Listed: 10 crystals that contain phosphorus, with their band gap, volume per atom and effective electron mass from r2SCAN calculations in the unnamed code.

```
crystal             band gap (eV)  volume per atom (Å³)  electron mass (mₑ)
SnPI (Cm)                   0.535                32.134                0.21
AlIn5As3P3 (P3m1)           0.792                26.131                0.06
Al6Sb2AsP3 (P3m1)           0.596                23.697                0.36
Al3In2As2P3 (R3m)           1.243                23.486                0.36
In5BP6 (Cm)                 0.911                22.813                0.10
Al2InP3 (P3m1)              1.591                22.186                0.35
Li3PS4 (Pmn2_1)             3.167                19.676                0.85
Ga4P3N (P-4m2)              0.906                17.714                0.14
Mg4Cu4AsP3 (P-43m)          0.868                16.639                0.37
Ti2AlNi2P (R3m)             0.519                14.433                0.98
```

Volume per atom and band gap appear unrelated in these data. The largest band gap belongs to Li3PS4, at 3.167 eV. The smallest belongs to Ti2AlNi2P, at 0.519 eV.